In the table below are the c-axis Drude plasma energy, basal-plane product of resistivity and mean free path and density of 6 crystals that contain cobalt. These values were not taken from elsewhere but calculated by us with PBEsol in VASP.

| crystal | structure | c-axis Drude plasma energy (eV) | basal-plane product of resistivity and mean free path (×10⁻¹⁶ Ω m²) | density (g/cm³) |
|---|---|---|---|---|
| FeCo | WC type | 6.1 | 4.125 | 9.71 |
| MnFe2Co | P3m1 | 5.7 | 4.652 | 9.44 |
| CoRh | P3m1 | 4.4 | 5.254 | 11.00 |
| CoNi2Cu | P3m1 | 5.2 | 5.649 | 9.38 |
| CoCu3 | I4/mmm | 5.8 | 8.616 | 9.31 |
| HfCoNiSi2 | I-4m2 | 5.9 | 13.325 | 8.93 |

There is a general tendency for the density to be lower where the basal-plane product of resistivity and mean free path is larger, even if not every crystal follows it. Against this trend, CoRh combines a larger basal-plane product of resistivity and mean free path than FeCo (5.254 ×10⁻¹⁶ Ω m² versus 4.125 ×10⁻¹⁶ Ω m²) with a density that is higher (11.00 g/cm³ versus 9.71 g/cm³). The density ranges from 8.93 g/cm³ for HfCoNiSi2 up to 11.00 g/cm³ for CoRh.